Calculations with PBE+D3, carried out in CP2K, yielded the density, band gap and volume per atom of the 10 crystals that contain cadmium shown in the table. The mean atomic mass is not a result of the calculations but follows from the chemical formula.

\begin{tabular}{lrrrrr}
\hline
crystal & structure & mean atomic mass (u) & density (g/cm³) & band gap (eV) & volume per atom (Å³) \\
\hline
CdI2 & R-3m & 122.1 & 5.500 & 2.08 & 36.9 \\
HgCdSe2 & R3m & 117.7 & 6.690 & 0.00 & 29.2 \\
Cd3Te2Se & Imm2 & 111.9 & 5.647 & 0.52 & 32.9 \\
CdAg & CsCl type & 110.1 & 9.424 & 0.00 & 19.4 \\
Cd2Hg2TeS3 & P3m1 & 106.2 & 6.284 & 0.00 & 28.1 \\
CdPbS2 & R-3m & 95.9 & 6.817 & 0.85 & 23.4 \\
Cd5Hg3SeS7 & R3m & 91.7 & 5.852 & 0.00 & 26.0 \\
CdBr2 & R-3m & 90.7 & 5.097 & 2.73 & 29.6 \\
CdCl2 & R-3m & 61.1 & 3.999 & 3.34 & 25.4 \\
MgCdAs2O7 & C2 & 36.2 & 4.527 & 2.06 & 13.3 \\
\hline
\end{tabular}

A steady fall of the band gap is found along the series CdCl2 3.34 eV, CdBr2 2.73 eV, CdI2 2.08 eV, where only one element changes down a group. Crystals with a larger band gap tend to have a lower density. One departure is seen for CdPbS2, whose band gap of 0.85 eV is larger than the 0.00 eV of Cd5Hg3SeS7, while its density of 6.817 g/cm³ is higher than the 5.852 g/cm³ of Cd5Hg3SeS7. A mean band gap of 0.00 eV is found for the 3 crystals that contain mercury. The others average 1.65 eV.